The table lists the effective electron mass, band gap and net spin moment per atom of 9 crystals that contain oxygen, calculated with PBEsol+U in VASP. The structures used here had been relaxed previously with a separate method, PBEsol. The mean atomic mass is not a result of the calculations. It follows from the chemical formula.

| crystal | structure | mean atomic mass (u) | electron mass (mₑ) | band gap (eV) | net moment per atom (μB) |
|---|---|---|---|---|---|
| Mn2MoSiO7 | Cm | 31 | 2.16 | 1.05 | 0.91 |
| NiWO4 | P2/c | 51 | 1.17 | 2.41 | 0.33 |
| LiCrO2 | C2/m | 23 | 1.76 | 2.88 | 0.00 |
| CrAuO2 | C2/m | 70 | 0.79 | 1.03 | 0.00 |
| NaCrO2 | C2/m | 27 | 1.01 | 2.73 | 0.00 |
| MgCoO2 | Pmn2_1 | 29 | 0.30 | 1.20 | 0.75 |
| CrAgO2 | C2/m | 48 | 0.83 | 1.70 | 0.00 |
| MgTi2NiO6 | R3 | 27 | 2.39 | 3.26 | 0.20 |
| TiMnO3 | Imma | 30 | 0.90 | 1.76 | 1.00 |

Mn2MoSiO7 and CrAuO2 have nearly the same band gap (1.05 eV and 1.03 eV) but clearly different values of net spin moment per atom (0.91 μB and 0.00 μB). The values show no systematic dependence of the net spin moment per atom on the band gap. The mean net spin moment per atom is 0.00 μB for the 4 crystals that contain chromium and 0.64 μB for the rest.